# Overview of effective electron mass and formation energy in crystals of space group P3m1 that contain nitrogen

Calculated with PBE in SIESTA, the effective electron mass and formation energy of 15 crystals of space group P3m1 that contain nitrogen are collected in the table below.

| crystal | electron mass (mₑ) | formation energy (eV/atom) |
|---|---|---|
| YScAlN3 | 0.29 | -1.675 |
| Y5GaN6 | 0.33 | -1.515 |
| YAlN2 | 0.33 | -1.414 |
| Al5GaN6 | 0.30 | -1.374 |
| YScGaN3 | 0.37 | -1.341 |
| YScInN3 | 0.46 | -1.275 |
| ScGaN2 | 0.21 | -1.187 |
| ScAlGaN3 | 0.47 | -1.175 |
| ScAl2InN4 | 0.28 | -1.139 |
| ScB5N6 | 1.97 | -1.083 |
| Al3Ga2BN6 | 0.31 | -1.012 |
| YGaN2 | 0.18 | -1.000 |
| YGa2N3 | 0.16 | -0.810 |
| AlGa2B3N6 | 0.61 | -0.762 |
| ScGa2B3N6 | 1.50 | -0.682 |

Effective electron mass ranges from 0.16 mₑ for YGa2N3 to 1.97 mₑ for ScB5N6. There is no clear link between effective electron mass and formation energy among these crystals. The series YScAlN3 0.29 mₑ, YScGaN3 0.37 mₑ, YScInN3 0.46 mₑ changes one element down a group, and each step raises the effective electron mass.